Calculations with PBE in CP2K gave the minimum optical phonon frequency and mean nearest-neighbour distance of 8 crystals of space group I-4m2. The table below shows the results. The mean atomic mass is not a calculated result. It follows from the chemical formula.

| crystal | min. optical phonon at Γ (cm⁻¹) | mean nearest-neighbour distance (Å) | mean atomic mass (u) |
|---|---|---|---|
| GeSb2Se4 | −133 | 2.846 | 90.29 |
| AlIn2As3 | 50 | 2.591 | 80.23 |
| Si3GeSn2 | 65 | 2.547 | 65.72 |
| Si2Sn | 66 | 2.516 | 58.29 |
| ZnHg2S3 | −65 | 2.491 | 93.79 |
| ZrHfSi2Se8 | −45 | 2.378 | 79.80 |
| LuTaO4 | −52 | 2.008 | 69.99 |
| Hf2SiSnO8 | 14 | 1.849 | 52.65 |

The minimum optical phonon frequency ranges from −133 cm⁻¹ for GeSb2Se4 to 66 cm⁻¹ for Si2Sn. The minimum optical phonon frequency and the mean atomic mass tend to move in opposite directions. A higher minimum optical phonon frequency usually goes with a lower mean atomic mass. Compare AlIn2As3 and LuTaO4. The minimum optical phonon frequency is 50 cm⁻¹ for AlIn2As3 and −52 cm⁻¹ for LuTaO4. The mean atomic mass is 80.23 u for AlIn2As3 and 69.99 u for LuTaO4. So AlIn2As3 has the higher minimum optical phonon frequency but the higher mean atomic mass. The table lists imaginary phonon frequencies as negative numbers. A structure with such a frequency is not stable in the form shown.